Numerical results for crystals of space group F-43m that contain oxygen: degree of spin polarisation near the Fermi level, net spin moment per atom and lattice parameter a

The table lists the calculated degree of spin polarisation near the Fermi level, net spin moment per atom and lattice parameter a of 9 crystals of space group F-43m that contain oxygen. All values were obtained with PBE in VASP.

| crystal | degree of spin polarisation (%) | net moment per atom (μB) | a (Å) |
|---|---|---|---|
| BaSrDySbO6 | 100.00 | 0.50 | 8.4647 |
| SrDyCdSbO6 | 91.28 | 0.53 | 8.3408 |
| BaSrDyNbO6 | 100.00 | 0.50 | 8.4756 |
| SrDyMgSbO6 | 95.34 | 0.51 | 8.3241 |
| CaNbFePbO6 | 4.98 | 0.49 | 7.8789 |
| BaSrCrBiO6 | 93.94 | 0.10 | 8.3671 |
| BaSrHfRuO6 | 96.99 | 0.20 | 8.1523 |
| BaSrMgReO6 | 77.89 | 0.10 | 8.0798 |
| SrDyPbSbO6 | 100.00 | 0.50 | 8.4175 |

Crystals with a higher degree of spin polarisation near the Fermi level tend to have a larger lattice parameter a. BaSrHfRuO6 and SrDyCdSbO6 depart from this tendency. The degree of spin polarisation near the Fermi level of BaSrHfRuO6 is higher (96.99 % against 91.28 %), but its lattice parameter a is smaller (8.1523 Å against 8.3408 Å). Of all entries, BaSrDyNbO6 has the largest lattice parameter a (8.4756 Å) and CaNbFePbO6 the smallest lattice parameter a (7.8789 Å). The mean lattice parameter a is 8.4045 Å among the 5 crystals that contain dysprosium and 8.1195 Å among the others.